## Films that contain tellurium: work function, mean nearest-neighbour distance, maximum atomic spin moment and density of states near the Fermi level

Below are work function, mean nearest-neighbour distance, maximum atomic spin moment and density of states near the Fermi level of 7 films that contain tellurium. None of the values is measured. They were computed in VASP with PBEsol.

```
crystal	crystal structure	film	work function (eV)	mean nearest-neighbour distance (Å)	max. spin moment of an atom (μB)	DOS within 0.2 eV of the Fermi level (states/eV per atom)
Ce2TeN(001)	–	12 Å, N at the surface	1.8	2.52	1.3	3.4
Eu2TeS(110)	P4/mmm	6.1 Å	3.1	2.91	6.7	3.0
Ti7Te2S5(11-20)	–	11 Å, Te at the surface	3.8	2.47	0.6	0.7
MnFeTe2(11-20)	P-3m1	4.1 Å	4.5	2.59	3.5	1.6
NiSnTe2(001)	–	13 Å, Ni at the surface	4.6	2.65	0.5	0.8
Fe2TeSe(100)	Pmmn	5.8 Å	4.6	2.36	1.6	1.0
V2Te2S(11-20)	P-6m2	5.6 Å	5.0	2.38	0.5	0.6
```

Sorting by maximum atomic spin moment roughly sorts by density of states near the Fermi level too. The crystals with a larger maximum atomic spin moment mostly show a higher density of states near the Fermi level. The trend fails for MnFeTe2(11-20) and Ce2TeN(001). By maximum atomic spin moment, MnFeTe2(11-20) is ahead: 3.5 μB against 1.3 μB. By density of states near the Fermi level, the result is lower for MnFeTe2(11-20): 1.6 states/eV per atom against 3.4 states/eV per atom.